### Screening of crystals that contain selenium: mean nearest-neighbour distance and density

Calculations with PBE+D3(BJ) in VASP provided the mean nearest-neighbour distance and density of 13 crystals that contain selenium, which are presented in the following table. The mean atomic mass requires no calculation of the kind reported here, since it is fixed by the chemical formula.

```
crystal        structure  mean atomic mass (u)  mean nearest-neighbour distance (Å)  density (g/cm³)
Re2SeS3               Cm                 91.26                                 2.41              8.5
Ta2NiSe5            Cmcm                101.93                                 2.47              8.0
Re3SnSe4S4          Pmm2                 93.46                                 2.45              7.8
Hg2SeS               R3m                128.05                                 2.59              7.7
Hf3TeSe3S2          P3m1                107.12                                 2.63              7.4
HfTiSe4            P-3m1                 90.37                                 2.61              6.7
Ga4Tl4Se5S3         P3m1                 99.22                                 2.56              6.3
ZnBe2CdTe2Se2         Cm                 76.12                                 2.37              5.4
Ge2Sn2TeSe3S4       P3m1                 72.95                                 2.60              5.3
Ti3Se5S             P3m1                 63.39                                 2.51              5.2
Sn4SeS7             P3m1                 64.85                                 2.60              4.7
Al8Te4Se3S          P3m1                 62.20                                 2.53              3.8
Al4TeSe2S            R3m                 53.19                                 2.47              3.5
```

Hf3TeSe3S2 shows the largest mean nearest-neighbour distance in the set, 2.63 Å, while the smallest mean nearest-neighbour distance, 2.37 Å, is found for ZnBe2CdTe2Se2. For the crystals listed, mean nearest-neighbour distance and density appear to be unrelated, at least in any clear way. With mean nearest-neighbour distance values of 2.59 Å and 2.60 Å, Hg2SeS and Sn4SeS7 are almost indistinguishable in this respect, whereas their density values, 7.7 g/cm³ and 4.7 g/cm³, are clearly distinct.